Oxygen vacancies and their calculated defect formation energy and outward shift of the neighbours

The table below lists the defect formation energy and outward shift of the neighbours of 12 oxygen vacancies, as calculated with PBEsol in the unnamed plane-wave code.

```json
[
  {"crystal": "Sr2ZrTiO6", "crystal structure": "I4/m", "defect": "O vacancy (site 2 of 2), cell of 39 atoms", "defect formation energy (eV)": 6.182, "mean outward shift of neighbours (Å)": 0.07},
  {"crystal": "LaYNb2O8", "crystal structure": "C2", "defect": "O vacancy (site 3 of 4), cell of 23 atoms", "defect formation energy (eV)": 6.120, "mean outward shift of neighbours (Å)": -0.13},
  {"crystal": "Gd2O3", "crystal structure": "P-3m1", "defect": "O vacancy (6-fold site), cell of 29 atoms", "defect formation energy (eV)": 6.066, "mean outward shift of neighbours (Å)": 0.06},
  {"crystal": "SrW4O12", "crystal structure": "Im-3m", "defect": "O vacancy, cell of 33 atoms", "defect formation energy (eV)": 5.535, "mean outward shift of neighbours (Å)": 0.07},
  {"crystal": "Ba2TaGaO6", "crystal structure": "P4/mmm", "defect": "O vacancy (next to 1 Ga and 1 Ta), cell of 29 atoms", "defect formation energy (eV)": 5.471, "mean outward shift of neighbours (Å)": -0.19},
  {"crystal": "K2WO4", "crystal structure": "C2/m", "defect": "O vacancy (site 1 of 3), cell of 27 atoms", "defect formation energy (eV)": 4.923, "mean outward shift of neighbours (Å)": 0.31},
  {"crystal": "TiO2", "crystal structure": "P4_2/mnm", "defect": "O vacancy, −1% biaxial strain in the (001) plane, cell of 47 atoms", "defect formation energy (eV)": 4.690, "mean outward shift of neighbours (Å)": 0.32},
  {"crystal": "Ba2TiSnO6", "crystal structure": "Amm2", "defect": "O vacancy (next to 1 Sn and 1 Ti), cell of 29 atoms", "defect formation energy (eV)": 4.226, "mean outward shift of neighbours (Å)": -0.10},
  {"crystal": "AlInCu2O4", "crystal structure": "C2/m", "defect": "O vacancy (next to 2 Al, 1 Cu and 1 In), −0.5% biaxial strain in the (001) plane, cell of 31 atoms", "defect formation energy (eV)": 4.003, "mean outward shift of neighbours (Å)": -0.10},
  {"crystal": "PdN2O6", "crystal structure": "–", "defect": "O vacancy (site 1 of 3), sheet, cell of 35 atoms", "defect formation energy (eV)": 0.937, "mean outward shift of neighbours (Å)": 0.03},
  {"crystal": "La2O3", "crystal structure": "Ia-3", "defect": "O vacancy, cell of 39 atoms", "defect formation energy (eV)": 0.563, "mean outward shift of neighbours (Å)": 0.12},
  {"crystal": "Zr4O", "crystal structure": "R-3", "defect": "O vacancy (site 2 of 2), cell of 29 atoms", "defect formation energy (eV)": 0.048, "mean outward shift of neighbours (Å)": 0.00}
]
```

No consistent connection between the defect formation energy and the outward shift of the neighbours can be discerned in these data. With defect formation energies of 5.535 eV and 5.471 eV, the O vacancy in SrW4O12 and the O vacancy in Ba2TaGaO6 are almost alike in this respect, yet the outward shift of the neighbours is 0.07 Å for the one and -0.19 Å for the other. The outward shift of the neighbours is largest for the O vacancy in TiO2, which reaches 0.32 Å, and smallest for the O vacancy in Ba2TaGaO6, which has -0.19 Å. Here the defects are neutral, and the atoms added or removed are exchanged with the pure elements.